**Results for germanium vacancies: defect formation energy and outward shift of the neighbours**

We calculated defect formation energy and outward shift of the neighbours for 13 germanium vacancies with PBEsol in VASP, and the results are collected in the table below.

```json
[
  {"crystal": "GeTe", "crystal structure": "R3m", "defect": "Ge vacancy, cell of 31 atoms", "defect formation energy (eV)": 0.53, "mean outward shift of neighbours (Å)": -0.02},
  {"crystal": "SiGe2Sn3", "crystal structure": "P3m1", "defect": "Ge vacancy (next to 1 Ge and 3 Sn), cell of 23 atoms", "defect formation energy (eV)": 1.27, "mean outward shift of neighbours (Å)": -0.45},
  {"crystal": "SiGeSn2", "crystal structure": "R3m", "defect": "Ge vacancy, cell of 27 atoms", "defect formation energy (eV)": 1.66, "mean outward shift of neighbours (Å)": -0.36},
  {"crystal": "Ge", "crystal structure": "P6_3/mmc", "defect": "Ge vacancy (site 1 of 2), cell of 31 atoms", "defect formation energy (eV)": 2.12, "mean outward shift of neighbours (Å)": -0.32},
  {"crystal": "Si3Ge2", "crystal structure": "R-3m", "defect": "Ge vacancy (site 2 of 2), cell of 29 atoms", "defect formation energy (eV)": 3.00, "mean outward shift of neighbours (Å)": -0.39},
  {"crystal": "Si5Ge", "crystal structure": "I-4m2", "defect": "Ge vacancy, cell of 29 atoms", "defect formation energy (eV)": 3.32, "mean outward shift of neighbours (Å)": -0.42},
  {"crystal": "Si7Ge", "crystal structure": "P-43m", "defect": "Ge vacancy, cell of 31 atoms", "defect formation energy (eV)": 3.63, "mean outward shift of neighbours (Å)": -0.18},
  {"crystal": "Ge3Sn3N8", "crystal structure": "P-6", "defect": "Ge vacancy, cell of 27 atoms", "defect formation energy (eV)": 7.25, "mean outward shift of neighbours (Å)": 0.50},
  {"crystal": "Mg2SiGeO6", "crystal structure": "R3", "defect": "Ge vacancy, cell of 39 atoms", "defect formation energy (eV)": 10.77, "mean outward shift of neighbours (Å)": 0.19},
  {"crystal": "SiGe2SnO8", "crystal structure": "Cmmm", "defect": "Ge vacancy, cell of 23 atoms", "defect formation energy (eV)": 10.98, "mean outward shift of neighbours (Å)": 0.10},
  {"crystal": "SiGeO4", "crystal structure": "Cmmm", "defect": "Ge vacancy, −2.25% biaxial strain in the (001) plane, cell of 23 atoms", "defect formation energy (eV)": 11.02, "mean outward shift of neighbours (Å)": 0.05},
  {"crystal": "GeSnO4", "crystal structure": "Cmmm", "defect": "Ge vacancy, cell of 23 atoms", "defect formation energy (eV)": 11.65, "mean outward shift of neighbours (Å)": 0.14},
  {"crystal": "Li4GeO4", "crystal structure": "Cmcm", "defect": "Ge vacancy, cell of 35 atoms", "defect formation energy (eV)": 12.55, "mean outward shift of neighbours (Å)": 0.07}
]
```

The highest defect formation energy in the table belongs to the Ge vacancy in Li4GeO4, at 12.55 eV, and the lowest to the Ge vacancy in GeTe, at 0.53 eV. In most cases a larger outward shift of the neighbours goes along with a higher defect formation energy. The Ge vacancy in GeTe and the Ge vacancy in Si5Ge are a case where it does not hold. The Ge vacancy in GeTe has -0.02 Å for outward shift of the neighbours and the Ge vacancy in Si5Ge has -0.42 Å, yet the defect formation energy of the Ge vacancy in GeTe is lower, at 0.53 eV against 3.32 eV. Crystals that contain oxygen (5 of them) average 11.39 eV in defect formation energy, compared with 2.85 eV for the remainder. Quick note on the defects: they are neutral, and the energies assume exchange of atoms with the pure elements.